Crystals that contain magnesium: minimum direct gaps

Values of minimum direct gaps for 7 crystals that contain magnesium. They were calculated in the unnamed code with PBE0. Before these calculations, all structures had been relaxed with r2SCAN. The mean atomic mass is not a calculated result. It follows from the formula. Some of these crystals exist only on paper. Calculations of this kind cannot tell which ones can be made.

\begin{tabular}{lrrr}
\hline
crystal & structure & minimum direct gap (eV) & mean atomic mass (u) \\
\hline
MgZnO2 & R-3m & 4.838 & 30 \\
Mg4ZnCdO6 & Pm & 4.888 & 31 \\
Mg2SnO4 & Imma & 5.202 & 33 \\
Mg3AlGaO6 & R3m & 5.562 & 24 \\
Li2MgZrO4 & I-4m2 & 5.689 & 24 \\
CaMgSi2O6 & C2/c & 7.756 & 22 \\
MgBe3O4 & I-42m & 8.457 & 14 \\
\hline
\end{tabular}

- Minimum direct gap ranges from 4.838 eV for MgZnO2 to 8.457 eV for MgBe3O4.
- Minimum direct gap and mean atomic mass tend to move in opposite directions. Where the minimum direct gap is larger, the mean atomic mass is mostly lower.
- Mg2SnO4 goes against this: its minimum direct gap is larger than that of MgZnO2 (5.202 eV against 4.838 eV), yet its mean atomic mass is higher (33 u against 30 u).